**Crystals of four elements: refractive index at 193 nm, band gap and volume per atom**

For 6 crystals of four elements, the table gives the refractive index at 193 nm, band gap and volume per atom as obtained from r2SCAN+rVV10 calculations carried out with VASP.

| crystal | structure | refractive index at 193 nm | band gap (eV) | volume per atom (Å³) |
|---|---|---|---|---|
| Ba2HfNbO6 | P4/mmm | 2.3 | 0.000 | 14.01 |
| TiSn3Se7S | Pm | 2.0 | 0.000 | 25.05 |
| Bi3SbTe4Se2 | Pm | 1.0 | 0.429 | 32.65 |
| Mg2ZnSn3O6 | Pm | 1.8 | 1.323 | 15.44 |
| Mg2ZnGe3O6 | Pm | 2.2 | 1.372 | 12.93 |
| AlGaTeS2 | Imm2 | 2.1 | 2.332 | 25.21 |

The refractive index at 193 nm ranges from 1.0 for Bi3SbTe4Se2 to 2.3 for Ba2HfNbO6. On the whole, the refractive index at 193 nm is lower where the volume per atom is larger. AlGaTeS2 and Mg2ZnSn3O6 show that the rule can fail. The volume per atom is larger for AlGaTeS2 (25.21 Å³) than for Mg2ZnSn3O6 (15.44 Å³), whereas the refractive index at 193 nm is higher for AlGaTeS2 (2.1) than for Mg2ZnSn3O6 (1.8). Taking the 3 crystals that contain oxygen as one group and the rest as another, the mean refractive index at 193 nm comes to 2.1 and 1.7.